**Volume per atom and minimum optical phonon frequency, calculated for crystals that contain platinum**

Below are 9 crystals that contain platinum with their volume per atom and minimum optical phonon frequency. All values were calculated with PET-MAD-S 1.6+D3(BJ) using UPET 0.3.1.

```
crystal                volume per atom (Å³)  min. optical phonon at Γ (cm⁻¹)
ZrPtSe2S2 (Pm)                        22.17                               41
Hf4PtSe2S8 (Cm)                       22.36                               40
Pt2SnSe4S2 (C2)                       22.39                               73
PtO2 (CdI2 type)                      11.45                              497
ZrTiPt2Si2 (Pmn2_1)                   15.36                               76
PtSnS4 (P2/m)                         20.72                              102
TiPtSe2S2 (Cm)                        20.38                               70
HfPtSi (half-Heusler)                 18.37                              188
TiPt2Se4S2 (Cm)                       20.83                               67
```

The volume per atom of Pt2SnSe4S2 is the largest in the table, at 22.39 Å³, and that of PtO2 the smallest, at 11.45 Å³. Where the minimum optical phonon frequency is higher, the volume per atom is mostly smaller. Pt2SnSe4S2 and ZrPtSe2S2 run against this: Pt2SnSe4S2 has the higher minimum optical phonon frequency (73 cm⁻¹ against 41 cm⁻¹), yet its volume per atom is larger, 22.39 Å³ against 22.17 Å³. Splitting the table, the 6 crystals that contain sulfur give a mean volume per atom of 21.48 Å³, and the rest give 15.06 Å³.